### Crystals that contain molybdenum: minimum direct gap and effective hole mass

For 9 crystals that contain molybdenum we calculated the minimum direct gap and effective hole mass with rVV10, running VASP 6.6.1, and the results are summarised below. Note on the columns: the mean atomic mass is taken from the formula, not calculated.

| crystal | structure | minimum direct gap (eV) | hole mass (mₑ) | mean atomic mass (u) |
|---|---|---|---|---|
| WMoO6 | Pmc2_1 | 2.4 | 1.75 | 46.97 |
| CrMoO6 | P2_1/m | 1.6 | 2.09 | 30.49 |
| WMo3S8 | P-6m2 | 1.4 | 0.78 | 60.68 |
| W3MoSe8 | Imm2 | 1.2 | 0.93 | 106.60 |
| MoTeS | Cm | 1.1 | 1.25 | 85.20 |
| WMoTe4 | C2/m | 0.9 | 1.42 | 131.70 |
| WMo3Te4Se4 | Imm2 | 0.9 | 1.40 | 108.16 |
| WMo3Te8 | Pmm2 | 0.8 | 1.44 | 124.37 |
| WMo3Se12 | Pm | 0.3 | 0.44 | 88.71 |

The minimum direct gap ranges from 0.3 eV for WMo3Se12 to 2.4 eV for WMoO6. The minimum direct gap generally runs against the mean atomic mass: where one is higher, the other is usually smaller. Compare WMoTe4 and WMo3Se12: 131.70 u against 88.71 u for the mean atomic mass, but 0.9 eV against 0.3 eV for the minimum direct gap, so the minimum direct gap of WMoTe4 is larger despite its higher mean atomic mass. The 3 crystals that contain selenium have a mean minimum direct gap of 0.8 eV, against 1.4 eV for the rest.